Calculations with LDA in GPAW give the Fermi velocity, formation energy and volume per atom of the 7 crystals of space group P-6m2 that contain nitrogen listed below.

```
crystal	mean Fermi velocity (×10⁵ m/s)	formation energy (eV/atom)	volume per atom (Å³)
TiBPN	5.779	-0.71	11.612
ZnSiN2	5.340	0.10	11.062
CdSiN2	4.456	0.73	13.515
HfNbN2	3.708	-1.67	10.857
HfWN2	2.887	-1.31	10.538
HfMoN2	2.551	-1.32	10.483
HfCrN2	1.682	-1.15	9.575
```

The largest volume per atom belongs to CdSiN2 (13.515 Å³), the smallest volume per atom to HfCrN2 (9.575 Å³). There is a tendency for the volume per atom to be larger in crystals whose Fermi velocity is higher. Compare TiBPN with CdSiN2: a higher Fermi velocity for TiBPN (5.779 ×10⁵ m/s against 4.456 ×10⁵ m/s) comes with a smaller volume per atom (11.612 Å³ against 13.515 Å³).